# Crystals that contain zirconium: volume per atom, formation energy, maximum zone-centre phonon frequency without LO shift and density

The table lists volume per atom, formation energy, maximum zone-centre phonon frequency without LO shift and density for 16 crystals that contain zirconium, calculated with SevenNet-l3i5+D3(BJ) in SevenNet.

```
crystal     structure  volume per atom (Å³)  formation energy (eV/atom)  max. phonon at Γ, no LO shift (cm⁻¹)  density (g/cm³)
Zr2Hf3S10        C2/m                21.813                      −1.672                                 343.9             5.27
ZrHfSeS5           Pm                20.709                      −1.312                                 504.6             5.10
BaZrPb2O7        Imma                14.786                      −1.893                                 701.3             7.71
KZr2BiO6         Amm2                14.733                      −2.627                                 742.0             5.93
ZrSnPb2O6        Pmm2                14.470                      −1.985                                 739.9             8.27
Zr2TiPb3O9       Amm2                14.121                      −2.429                                 758.1             7.81
ZrTiPb2O6        Pmm2                13.970                      −2.415                                 700.6             7.72
Ca2ZrHfO6      P4/mmm                13.907                      −3.228                                 812.0             5.32
Sr2ZrSnO6        I4/m                13.835                      −2.850                                 783.6             5.78
SrCaZr2O6        Imm2                13.705                      −3.315                                 783.3             4.92
ZrIn2PbO6         R32                13.642                      −1.824                                 653.4             7.60
Ca2ZrTiO6        Amm2                13.283                      −3.162                                 790.3             3.94
Sc2ZrPbO6         R32                12.774                      −2.877                                 693.2             6.30
Sc2ZrGeO7      Cmc2_1                11.929                      −2.832                                 784.4             4.63
Zr6TiGeO16         C2                11.222                      −3.147                                 752.2             5.70
ZrTiNb2O8       P-42m                10.718                      −2.769                                 658.8             5.85
```

The table shows maximum zone-centre phonon frequency without LO shift falling as formation energy rises. Crystals with a higher formation energy mostly have a lower maximum zone-centre phonon frequency without LO shift. An exception: Zr2TiPb3O9 has a higher formation energy than Sc2ZrPbO6 (−2.429 eV/atom, −2.877 eV/atom), while its maximum zone-centre phonon frequency without LO shift of 758.1 cm⁻¹ is higher than the 693.2 cm⁻¹ of Sc2ZrPbO6. Mean maximum zone-centre phonon frequency without LO shift: 553.5 cm⁻¹ for the 3 crystals that contain hafnium, 733.9 cm⁻¹ for the rest.